## A table of maximum gap near the Fermi level and substitution energy for gallium-doped crystals that contain nitrogen

Take 8 gallium-doped crystals that contain nitrogen. Their maximum gap near the Fermi level and substitution energy were worked out with r2SCAN in VASP, and that is what the table shows.

```
crystal	crystal structure	defect	max. gap near the Fermi level (eV)	substitution energy (eV)
Sn3N4	P6_3/m	Ga-doped, cell of 28 atoms	0.87	0.4
Al2InN3	P3m1	Ga-doped, cell of 36 atoms	0.97	1.9
Sc2AlInN4	Pmm2	Ga-doped, cell of 32 atoms	1.70	2.0
Si3Ge2SnN8	C2	Ga-doped, cell of 28 atoms	2.05	3.2
MnSiN2	Pna2_1	Ga-doped, cell of 32 atoms	2.27	2.9
CaCN2	R-3m	Ga-doped, cell of 32 atoms	3.39	4.5
BaSi6N8O	Imm2	Ga-doped, cell of 32 atoms	4.43	4.2
Si3N4	I-43d	Ga-doped, cell of 28 atoms	4.50	3.2
```

If you run down the column, Ga-doped CaCN2 has the highest substitution energy at 4.5 eV, and Ga-doped Sn3N4 has the lowest at 0.4 eV. There is a tendency here: where the maximum gap near the Fermi level is larger, the substitution energy is usually higher too. Compare Ga-doped Si3N4 with Ga-doped CaCN2. The maximum gap near the Fermi level is larger for Ga-doped Si3N4 (4.50 eV against 3.39 eV), but the substitution energy of Ga-doped Si3N4 is lower (3.2 eV against 4.5 eV).